Computed degree of spin polarisation near the Fermi level and formation energy across crystals of three elements

Below are 10 crystals of three elements with their degree of spin polarisation near the Fermi level and formation energy, as calculated using Quantum ESPRESSO with PBE.

```
crystal         structure  degree of spin polarisation (%)  formation energy (eV/atom)
MgCrO3   cubic perovskite                            96.02                     -1.7970
MnInNi2           Heusler                            34.59                     -0.0915
FePbO2             P4/mmm                            72.91                     -0.9406
FeCoPt               Imm2                            70.54                     -0.0981
MnCuS2               R-3m                            96.84                     -0.3646
FeAgPd6            P4/mmm                            35.47                     -0.0761
Ti6CoCu             P-6m2                             2.97                     -0.0021
TiTaNi4             F-43m                            19.34                     -0.2972
Mn2CoNi              P2/m                            12.24                      0.1440
Co2NiPt            P4/mmm                            68.54                     -0.0668
```

At the top of the formation energy range sits Mn2CoNi with 0.1440 eV/atom. At the bottom is MgCrO3 with -1.7970 eV/atom. Formation energy and degree of spin polarisation near the Fermi level tend to move in opposite directions here, with some exceptions. One exception: Co2NiPt has the higher formation energy (-0.0668 eV/atom against -0.2972 eV/atom for TiTaNi4), yet its degree of spin polarisation near the Fermi level (68.54 %) is higher than that of TiTaNi4 (19.34 %). For the 4 entries that contain cobalt, the mean formation energy comes to -0.0058 eV/atom. For the rest it is -0.5945 eV/atom.